### Calculated density and mean nearest-neighbour distance of crystals of space group P2_1/m

The table below lists the density and mean nearest-neighbour distance of 11 crystals of space group P2_1/m, calculated with PET-OMat-S in UPET. The column for mean atomic mass is computed from the formula of each crystal and is independent of the method used.

```
crystal,density (g/cm³),mean nearest-neighbour distance (Å),mean atomic mass (u)
NaHO,1.97,1.43,13.33
MgMnO2,4.36,2.16,27.81
CoNi3Si2,7.41,2.31,48.53
ZrTiSi2,4.93,2.55,48.82
Ti4CoNiCu2,6.52,2.54,54.52
PdRuSi2,7.67,2.43,65.91
NiPdSiGe,7.64,2.37,66.46
CoNiRu,10.22,2.51,72.90
TiIrSi2,8.54,2.44,74.06
ZrHfSi2,7.76,2.60,81.47
Cu3Ag3Sn2,9.12,2.69,93.96
```

A higher mean atomic mass mostly goes together with a higher density in this table. The tendency does not hold for ZrHfSi2 and CoNiRu: with 81.47 u the mean atomic mass of ZrHfSi2 is higher than the 72.90 u of CoNiRu, while the density of ZrHfSi2, 7.76 g/cm³, is lower than that of CoNiRu, 10.22 g/cm³. In the case of ZrHfSi2 and CoNiRu, the heavier atoms of ZrHfSi2 are more than offset by its volume per atom of 17.4 Å³, compared with 11.8 Å³. As a result, ZrHfSi2 is the less dense of the two.